### Table: density of states near the Fermi level and work function for films that contain nickel

Below are calculated density of states near the Fermi level and work function for 11 films that contain nickel. The method throughout is AM05, and the code is SIESTA. We did not relax the structures again here. They come from an earlier relaxation with PBE.

| crystal | crystal structure | film | DOS within 0.2 eV of the Fermi level (states/eV per atom) | work function (eV) |
|---|---|---|---|---|
| CoNiCuMo(100) | I-4m2 | 7.2 Å | 1.0 | 4.33 |
| Ni2SiGe(100) | Pmn2_1 | 6.8 Å | 0.4 | 4.38 |
| NiRu(101) | P4/mmm | 17.0 Å | 1.5 | 4.97 |
| Ni3Au2Sn2(001) | C2/m | 5.0 Å | 0.6 | 4.15 |
| ZrNiP2(100) | P4/nmm | 3.6 Å | 0.5 | 4.24 |
| NiSiGe(110) | half-Heusler | 7.9 Å | 0.3 | 4.57 |
| Ni3Pd(111) | Cu3Au type | 6.3 Å | 2.1 | 4.86 |
| NiSi(001) | Pnma | 5.6 Å | 0.6 | 4.12 |
| NiPdSiGe(100) | Pmn2_1 | 6.8 Å | 0.4 | 4.37 |
| NbNiSi(101) | P4_2/mmc | 9.9 Å | 0.9 | 3.06 |
| AlNiCu(010) | Imm2 | 8.3 Å | 0.5 | 4.10 |

Of all the entries, Ni3Pd(111) has the highest density of states near the Fermi level, at 2.1 states/eV per atom, and NiSiGe(110) has the lowest, at 0.3 states/eV per atom. As far as this table goes, the work function and the density of states near the Fermi level are not related in any obvious way.